Crystals that contain aluminium compared by formation energies

Here we compare 16 crystals that contain aluminium. We calculate their formation energies with LDA, using GPAW. The mean atomic mass does not come from the calculations. It follows from the formula.

```json
[
  {"crystal": "TaAlSiGeO8", "structure": "I-4m2", "formation energy (eV/atom)": -2.7971, "mean atomic mass (u)": 36.39},
  {"crystal": "AlGa3In2Sb6", "structure": "Pm", "formation energy (eV/atom)": -0.1081, "mean atomic mass (u)": 99.70},
  {"crystal": "NbAlN2", "structure": "P-3m1", "formation energy (eV/atom)": -1.4135, "mean atomic mass (u)": 36.98},
  {"crystal": "Al2GaAs3", "structure": "Cmc2_1", "formation energy (eV/atom)": -0.4085, "mean atomic mass (u)": 58.08},
  {"crystal": "Al2SbAs", "structure": "Pmn2_1", "formation energy (eV/atom)": -0.2917, "mean atomic mass (u)": 62.66},
  {"crystal": "Al3Mo2", "structure": "I4/mmm", "formation energy (eV/atom)": -0.0934, "mean atomic mass (u)": 54.57},
  {"crystal": "AlIn4SbAsP3", "structure": "Pm", "formation energy (eV/atom)": -0.1946, "mean atomic mass (u)": 77.59},
  {"crystal": "Al2RhIr", "structure": "P4/mmm", "formation energy (eV/atom)": -1.0047, "mean atomic mass (u)": 87.27},
  {"crystal": "Al2PN", "structure": "P-6m2", "formation energy (eV/atom)": -0.0505, "mean atomic mass (u)": 24.74},
  {"crystal": "AlGaMo6", "structure": "Pm-3", "formation energy (eV/atom)": -0.2352, "mean atomic mass (u)": 84.05},
  {"crystal": "Al4Ni8BiSb3", "structure": "Cm", "formation energy (eV/atom)": -0.3284, "mean atomic mass (u)": 71.98},
  {"crystal": "Al2In8Sb3AsP6", "structure": "Pm", "formation energy (eV/atom)": -0.1690, "mean atomic mass (u)": 79.93},
  {"crystal": "Al5In3As8", "structure": "Amm2", "formation energy (eV/atom)": -0.3638, "mean atomic mass (u)": 67.42},
  {"crystal": "Al3CoAu", "structure": "P3m1", "formation energy (eV/atom)": -0.5376, "mean atomic mass (u)": 67.37},
  {"crystal": "SrAl4", "structure": "I4/mmm", "formation energy (eV/atom)": -0.2486, "mean atomic mass (u)": 39.11},
  {"crystal": "Al2GaP3", "structure": "I-4m2", "formation energy (eV/atom)": -0.5350, "mean atomic mass (u)": 36.10}
]
```

Here the formation energy gives no clear guide to the mean atomic mass. Of all entries, Al2PN shows the highest formation energy (-0.0505 eV/atom), while TaAlSiGeO8 shows the lowest formation energy (-2.7971 eV/atom). For Al3CoAu and Al2GaP3, the formation energy is almost equal at -0.5376 eV/atom and -0.5350 eV/atom, whereas the mean atomic mass comes to 67.37 u and 36.10 u.